Calculated distance to the site's neighbours and density of states near the Fermi level of point defects in crystals that contain silicon

Calculations with PBE, run in SIESTA, supply the distance to the site's neighbours and density of states near the Fermi level of the 9 point defects in crystals that contain silicon in the table.

| crystal | crystal structure | defect | mean distance to neighbours (Å) | DOS within 0.4 eV of the Fermi level (states/eV per atom) |
|---|---|---|---|---|
| TaSiC2 | P6_3mc | 12.5% Sb | 2.16 | 0.4 |
| Ti3TaSi4 | Pmmm | 16.7% Hf | 2.89 | 0.6 |
| PdPt3Si4 | Pm | 8.33% Ni, +1% biaxial strain in the (010) plane | 2.62 | 0.3 |
| WSi2 | I4/mmm | 5.56% Sn, +2% biaxial strain in the (001) plane | 2.73 | 0.1 |
| SiGe2Sn | Pm | 8.33% As | 2.62 | 0.1 |
| TiCoSi | P-62m | 16.7% As | 2.48 | 0.8 |
| NiSi2 | fluorite | 12.5% Bi | 2.62 | 0.4 |
| HfTiSi2Ge2 | F222 | 25% Sn | 2.94 | 0.4 |
| PtIrSiGe | Pm | 12.5% Al | 2.66 | 0.2 |

We find no clear connection between the density of states near the Fermi level and the distance to the site's neighbours among these crystals. Of all entries, HfTiSi2Ge2 with 25% Sn shows the largest distance to the site's neighbours (2.94 Å), while TaSiC2 with 12.5% Sb shows the smallest (2.16 Å).